Calculated maximum atomic spin moment and mean nearest-neighbour distance for crystals of four elements

Each row holds one of 12 crystals of four elements, with its maximum atomic spin moment and mean nearest-neighbour distance as calculated by r2SCAN+D3(BJ) in VASP.

| crystal | structure | max. spin moment of an atom (μB) | mean nearest-neighbour distance (Å) |
|---|---|---|---|
| VPt2Te3Se3 | P3m1 | 1.953 | 2.5938 |
| VReTe2S2 | P-6m2 | 1.050 | 2.5366 |
| VPtTe2S2 | P2/m | 1.669 | 2.4922 |
| NbReSe2S2 | P-6m2 | 0.578 | 2.4889 |
| Zr2TiVS8 | P-3m1 | 1.302 | 2.4814 |
| V2WSe4S2 | P3m1 | 1.088 | 2.4560 |
| Ti2VTe2S4 | C2/m | 1.703 | 2.4344 |
| VW3Se2S6 | P3m1 | 1.007 | 2.4125 |
| Sr2FeClO3 | P4/nmm | 3.998 | 2.2527 |
| Cd2FeClO3 | P4/nmm | 3.941 | 2.1546 |
| Li2MgCuF6 | P4/mmm | 0.773 | 2.0872 |
| CuH4Cl2O2 | Pmna | 0.659 | 1.3392 |

In these data, the mean nearest-neighbour distance does not follow the maximum atomic spin moment in any clear way. Averaged over the 3 crystals that contain chlorine, the maximum atomic spin moment comes to 2.866 μB. The other crystals give a mean of 1.236 μB.